## Crystals that contain selenium compared by minimum direct gaps

This table gives calculated values of the minimum direct gaps for 11 crystals that contain selenium, obtained with LDA in SIESTA. The mean atomic masses are determined by the formulas, not by the calculations.

| crystal | structure | minimum direct gap (eV) | mean atomic mass (u) |
|---|---|---|---|
| Mg4Se3S | R3m | 2.69 | 46 |
| Mg4CdSe2S3 | R3m | 2.23 | 46 |
| Mg5Se4S | Immm | 1.79 | 47 |
| Zn6Se5S | P3m1 | 1.56 | 68 |
| Cd6SeS5 | P3m1 | 0.79 | 76 |
| Zn6TeSe5 | R3 | 1.25 | 76 |
| AlCd2AgSe4 | I-42m | 0.81 | 84 |
| In2SeS | P2_1/m | 1.14 | 85 |
| GaInSe2 | P6_3mc | 0.28 | 86 |
| CuBiSeO | P4/nmm | 0.42 | 92 |
| ZnCd3Te3Se | R3m | 0.42 | 108 |

As a rule, a higher mean atomic mass goes with a smaller minimum direct gap, though not in every case. In2SeS and Cd6SeS5 run against this tendency. Although the mean atomic mass of In2SeS is higher, 85 u as against 76 u, its minimum direct gap (1.14 eV) is larger than that of Cd6SeS5 (0.79 eV). Of the crystals in the table, 3 contain magnesium. Their mean minimum direct gap is 2.24 eV, against 0.83 eV for the remaining crystals.